Crystals that contain selenium compared by minimum optical phonon frequency and transverse speed of sound

What this table holds is the minimum optical phonon frequency and transverse speed of sound of 10 crystals that contain selenium. None of it is measured: every value comes from PBEsol calculations run in GPAW.

| crystal | structure | min. optical phonon at Γ (cm⁻¹) | transverse speed of sound (km/s) |
|---|---|---|---|
| PdPtSe2 | P-3m1 | 57 | 0.96 |
| Hg2SeS | R3m | 22 | 1.37 |
| Cd5HgTe3Se3 | Cm | 27 | 1.52 |
| InCd2AgSe4 | I-42m | 34 | 1.62 |
| MgCuSe2 | P-6m2 | 52 | 1.74 |
| RbLiSe | P4/nmm | 68 | 1.98 |
| LiAsSe2 | C2/m | 68 | 1.99 |
| Pb6SeS5 | P-3m1 | 28 | 2.03 |
| Pb6SeS5 | C2/m | 38 | 2.03 |
| Ge3Se2S | P-3m1 | -78 | 3.04 |

Ge3Se2S comes out with the highest transverse speed of sound in the table, 3.04 km/s, while PdPtSe2 has the lowest, 0.96 km/s. If you try to line up the minimum optical phonon frequencies against the transverse speeds of sound, no clear pattern comes out for these crystals. If you split the table, the 4 crystals that contain sulfur come to a mean transverse speed of sound of 2.12 km/s, and the rest to 1.64 km/s.

The phonon frequencies here follow a convention worth spelling out: a negative value marks an imaginary frequency, and an imaginary frequency says the structure can't stay stable in this form.